Films with (100) faces that contain nitrogen: calculated minimum direct gap, ionisation energy and surface energy

The minimum direct gap, ionisation energy and surface energy given below for 9 films with (100) faces that contain nitrogen were obtained from PBE calculations performed with Quantum ESPRESSO.

| crystal | crystal structure | film | minimum direct gap (eV) | ionisation energy (eV) | surface energy (J/m²) |
|---|---|---|---|---|---|
| YSc5N6(100) | C2/m | 6.9 Å | 0.240 | 3.716 | 1.335 |
| SiGeN2O(100) | P2_1 | 14.5 Å | 3.008 | 6.757 | 1.599 |
| YAl3N4(100) | C2/m | 19.8 Å | 1.215 | 3.650 | 1.901 |
| YSc4N5(100) | C2/m | 9.4 Å | 0.695 | 3.769 | 2.761 |
| MgGeN2(100) | Pna2_1 | 5.6 Å | 1.536 | 4.925 | 1.470 |
| GaIn2As2N(100) | Imm2 | 3.9 Å | 1.630 | 5.288 | 0.265 |
| GaIn2N3(100) | Cmc2_1 | 15.6 Å | 0.425 | 5.173 | 1.378 |
| Al2GaAsN2(100) | P2_1 | 5.2 Å | 1.791 | 5.586 | 0.700 |
| ScIn2N3(100) | Cmc2_1 | 5.3 Å | 1.007 | 5.094 | 1.338 |

As a rule, though not in every case, the ionisation energy is higher for crystals whose minimum direct gap is larger. YAl3N4(100) and GaIn2N3(100) provide a counterexample. The minimum direct gap of YAl3N4(100) is larger (1.215 eV against 0.425 eV), but the ionisation energy of YAl3N4(100) is lower (3.650 eV against 5.173 eV). The mean ionisation energy is 3.712 eV for the 3 crystals that contain yttrium and 5.471 eV for those that do not.